Here are the formation energy and lattice parameter a for 12 crystals of the Cu3Au type. All values were calculated with TPSS, using VASP 6.6.1.

| crystal | formation energy (eV/atom) | a (Å) |
|---|---|---|
| AlIn3 | 0.13 | 4.567 |
| AgPb3 | 0.09 | 4.774 |
| Ag3Pb | 0.09 | 4.287 |
| AgPt3 | 0.02 | 3.968 |
| ZnAg3 | -0.04 | 4.024 |
| VRu3 | -0.07 | 3.777 |
| FeNi3 | -0.08 | 3.503 |
| MnNi3 | -0.12 | 3.527 |
| VRh3 | -0.38 | 3.777 |
| TiAl3 | -0.39 | 3.955 |
| TiNi3 | -0.47 | 3.572 |
| TiPt3 | -0.86 | 3.926 |

Looking down the columns, the crystals with the higher formation energy usually also have the larger lattice parameter a. FeNi3 and TiPt3 go against this. The formation energy of FeNi3 is higher (-0.08 eV/atom against -0.86 eV/atom), but its lattice parameter a is smaller than that of TiPt3 (3.503 Å against 3.926 Å).